## Mean nearest-neighbour distance and electron affinity of films with (100) faces

The mean nearest-neighbour distance and electron affinity of 7 films with (100) faces are shown below. They were computed with Quantum ESPRESSO 7.5 at the PBE level.

| crystal | crystal structure | film | mean nearest-neighbour distance (Å) | electron affinity (eV) |
|---|---|---|---|---|
| MgO(100) | P4_2/mnm | 8.3 Å | 1.9056 | 2.39 |
| Ga5As2P3(100) | I-4m2 | 7.9 Å | 2.3844 | 3.99 |
| Rb2S3(100) | Cmc2_1 | 15.1 Å | 2.5798 | 3.09 |
| GaInO3(100) | C2/m | 12.9 Å | 1.9282 | 4.99 |
| Ba4In2Te2S5(100) | P4/mbm | 12.7 Å | 2.7603 | 2.85 |
| YAl3N4(100) | C2/m | 4.9 Å | 1.8931 | 3.41 |
| MgSiO3(100) | C2/m | 20.8 Å | 1.7860 | 3.34 |

Of the crystals in the table, Ba4In2Te2S5(100) has the largest mean nearest-neighbour distance, at 2.7603 Å. MgSiO3(100) has the smallest, at 1.7860 Å. No clear link between the electron affinity and the mean nearest-neighbour distance appears in these data.